**Computed distance to the site's neighbours and change in volume per atom of point defects in crystals that contain tellurium**

Below are the distance to the site's neighbours and change in volume per atom of 10 point defects in crystals that contain tellurium. All values were calculated at the PBEsol level with VASP.

```
crystal    crystal structure                      defect  mean distance to neighbours (Å)  change in volume (%)
InTe                  I4/mcm                      25% Zn                           2.6843                 −8.77
Cd2TeSe                  R3m                     14.3% P                           2.4842                 −2.55
AgPTeS                    Cc                    12.5% As                           2.3558                 −1.64
Cd2HgTe3                P3m1  Ag-doped, cell of 24 atoms                           2.7248                 −1.47
Hg2TeS                   R3m  Se-doped, cell of 28 atoms                           2.6555                 −1.39
ZnCd2Te3                P3m1  Ga-doped, cell of 24 atoms                           2.7269                 −0.22
Cd3TeSeS                P3m1  In-doped, cell of 36 atoms                           2.7029                  0.91
MgCdHgTe3               P3m1  In-doped, cell of 36 atoms                           2.8810                  0.98
ZnCdTeSe                Pmm2                      25% In                           2.7826                  2.12
Ag2Te                 P2_1/c                    6.25% Pb                           3.1433                  3.28
```

At the upper end of the change in volume per atom values is Ag2Te with 6.25% Pb with 3.28 %. At the lower end is InTe with 25% Zn with −8.77 %. On the whole, the distance to the site's neighbours follows the change in volume per atom: where the change in volume per atom is larger, the distance to the site's neighbours is usually larger too. One departure from the trend: AgPTeS with 12.5% As has a larger change in volume per atom than InTe with 25% Zn (−1.64 % versus −8.77 %), while its distance to the site's neighbours is smaller (2.3558 Å versus 2.6843 Å).